The table below lists the Debye temperature, Poisson's ratio and elastic constant C33 of 10 crystals of space group P4mm. All values were calculated with PBE in VASP.

\begin{tabular}{lrrr}
\hline
crystal & elastic Debye temperature (K) & Poisson's ratio & C33 (GPa) \\
\hline
CsRbICl & 104.79 & 0.2864 & 10.3 \\
SrTi2PbO6 & 369.41 & 0.2538 & 43.0 \\
Ti2SnPbO6 & 332.19 & 0.2569 & 46.4 \\
SrHfSb2Te2 & 207.13 & 0.2812 & 85.8 \\
HfTiPb2O6 & 310.22 & 0.3081 & 90.4 \\
Ti2ZnPd & 366.47 & 0.3206 & 161.6 \\
Ba2ZrTiO6 & 514.68 & 0.2391 & 186.9 \\
AlGaCoRu & 489.75 & 0.2760 & 301.1 \\
FeNiPtMo & 410.82 & 0.2853 & 303.2 \\
ScAl2GaN4 & 882.90 & 0.2029 & 350.7 \\
\hline
\end{tabular}

In general, the Poisson's ratio tends to be lower where the Debye temperature is higher. One deviation concerns Ti2ZnPd and SrHfSb2Te2. The Debye temperature is higher for Ti2ZnPd, at 366.47 K against 207.13 K, but the Poisson's ratio of Ti2ZnPd, 0.3206, is higher than that of SrHfSb2Te2, 0.2812. The highest Poisson's ratio in the table belongs to Ti2ZnPd, with 0.3206. The lowest Poisson's ratio is that of ScAl2GaN4, with 0.2029.

Calculations of this kind do not establish whether all of these crystals can be synthesized, and some of them exist only as theoretical structures.